### Crystals of space group Im-3m: Young's modulus, formation energy, longitudinal speed of sound and Poisson's ratio

Listed below are the Young's modulus, formation energy, longitudinal speed of sound and Poisson's ratio of 15 crystals of space group Im-3m. All values were obtained from SevenNet-0 calculations in SevenNet.

\begin{tabular}{lrrrr}
\hline
crystal & Young's modulus (GPa) & formation energy (eV/atom) & longitudinal speed of sound (km/s) & Poisson's ratio \\
\hline
MnZn4 & 81.3 & 0.139 & 4.516 & 0.34 \\
AgMo7 & 91.0 & 0.190 & 5.088 & 0.43 \\
Ba4HfSn3O12 & 213.3 & -2.540 & 5.967 & 0.25 \\
W3Sb7 & 84.6 & 0.119 & 3.945 & 0.38 \\
FeMo7 & 49.5 & 0.038 & 5.256 & 0.47 \\
Hf3NbAl12 & 60.5 & -0.449 & 4.836 & 0.41 \\
Cs4SnPb3F12 & 41.6 & -2.497 & 3.370 & 0.33 \\
Cs4Sn3PbF12 & 42.7 & -2.468 & 3.619 & 0.33 \\
In4Pt & 23.6 & -0.218 & 3.065 & 0.44 \\
Ta3NbAl12 & 49.2 & -0.381 & 4.881 & 0.43 \\
Ba4ZrSn3O12 & 209.7 & -2.506 & 6.180 & 0.25 \\
Mn3FeIr12 & 196.1 & -0.120 & 4.433 & 0.38 \\
Ba4Sn3PbO12 & 187.6 & -2.097 & 5.597 & 0.25 \\
Na4Ta3NbO12 & 254.6 & -2.609 & 7.329 & 0.28 \\
Rb3NaMg4F12 & 95.1 & -3.211 & 5.602 & 0.26 \\
\hline
\end{tabular}

The highest formation energy in the table is found for AgMo7, with 0.190 eV/atom. The lowest formation energy is that of Rb3NaMg4F12, with -3.211 eV/atom. A higher Poisson's ratio is mostly accompanied by a higher formation energy in this table.

Compared with MnZn4, Ta3NbAl12 has a higher Poisson's ratio (0.43 against 0.34) and nevertheless a lower formation energy (-0.381 eV/atom against 0.139 eV/atom). In4Pt and W3Sb7 also depart from the trend. In4Pt has the higher Poisson's ratio (0.44 against 0.38) but the lower formation energy (-0.218 eV/atom against 0.119 eV/atom).